## Computed change in volume per atom and substitution energy for niobium-doped crystals

All change in volume per atom and substitution energy values for the 17 niobium-doped crystals below were calculated in SevenNet 0.13.0 at the SevenNet-l3i5 level.

```
crystal     crystal structure                      defect  change in volume (%)  substitution energy (eV)
In                     I4/mmm  Nb-doped, cell of 32 atoms                -2.100                     1.042
ZrZnNi4                 F-43m  Nb-doped, cell of 24 atoms                -1.074                     1.203
Zr3SiGe2N8               Imm2  Nb-doped, cell of 28 atoms                -0.972                     1.222
TiAl3                  I4/mmm  Nb-doped, cell of 36 atoms                 0.139                     0.028
HfTi7Si8                   Pm  Nb-doped, cell of 32 atoms                 0.210                     0.361
TiPd3                P6_3/mmc  Nb-doped, cell of 48 atoms                 0.256                     0.970
TaCo6W                 P4/mmm  Nb-doped, cell of 32 atoms                 0.306                    -0.492
TiSiC2                   P3m1  Nb-doped, cell of 48 atoms                 0.420                     0.628
TiSi2                    Fddd  Nb-doped, cell of 36 atoms                 0.424                     0.092
W2B                    I4/mcm  Nb-doped, cell of 24 atoms                 0.561                    -0.622
TiTa2C3                I4/mmm  Nb-doped, cell of 30 atoms                 0.588                     0.896
TiTaRu2                P4/mmm  Nb-doped, cell of 32 atoms                 0.984                     1.435
TiO2                   P3_121  Nb-doped, cell of 27 atoms                 1.421                     1.252
TiGe2SnO6                 R3m  Nb-doped, cell of 40 atoms                 1.774                     1.356
VMoB4                    Pmmm  Nb-doped, cell of 24 atoms                 2.421                     0.214
Ge3N4                    P31c  Nb-doped, cell of 28 atoms                 2.871                    -0.427
CrSi2                  P6_222  Nb-doped, cell of 27 atoms                 3.547                     0.357
```

No consistent pattern links the substitution energy to the change in volume per atom among the crystals listed. At one end of the range stands Nb-doped CrSi2, whose change in volume per atom of 3.547 % is the largest in the table, and at the other end Nb-doped In, with -2.100 %. Although the substitution energy of Nb-doped HfTi7Si8 (0.361 eV) is almost equal to that of Nb-doped CrSi2 (0.357 eV), their changes in volume per atom differ markedly, at 0.210 % and 3.547 %. All defects considered here are neutral, with energies given for atoms exchanged with the pure elements.